## Band gap, volume per atom and density calculated for crystals that contain aluminium

The following table gives band gap, volume per atom and density for 11 crystals that contain aluminium. The values were obtained with PBE+D3(BJ), as implemented in the unnamed code. The mean atomic mass is derived from the composition and does not depend on the calculations.

```
crystal      structure  band gap (eV)  volume per atom (Å³)  density (g/cm³)  mean atomic mass (u)
AlHO2           Cmc2_1          5.455                   8.0            3.112                 15.00
LiAlTe2           Amm2          0.000                  25.2            4.755                 72.28
AlCuSe2           R-3m          0.980                  21.6            4.780                 62.12
Ti2AlPd3Cl2      I-4m2          0.000                  18.3            5.813                 64.11
AlIn3TeSe3        P3m1          0.586                  29.8            5.122                 91.99
Li3Al2GaS6          C2          1.983                  18.5            2.520                 28.07
LiAlS2           P-4m2          2.486                  18.4            2.213                 24.51
AlP3N4            Imm2          0.000                  12.5            2.917                 21.99
AlB5AsN5            Cm          0.000                  12.3            2.546                 18.83
AlCuTe2           Amm2          0.000                  24.0            5.979                 86.43
AlB5P6            Amm2          0.000                  16.3            2.261                 22.24
```

In general, the volume per atom is larger where the mean atomic mass is higher. Ti2AlPd3Cl2 does not follow this tendency: its mean atomic mass is higher than that of Li3Al2GaS6 (64.11 u compared with 28.07 u), yet its volume per atom is smaller (18.3 Å³ compared with 18.5 Å³). A mean volume per atom of 26.3 Å³ is found for the 3 crystals that contain tellurium, against 15.7 Å³ for the remaining ones. Among these crystals, the volume per atom is largest for AlIn3TeSe3, at 29.8 Å³, and smallest for AlHO2, at 8.0 Å³.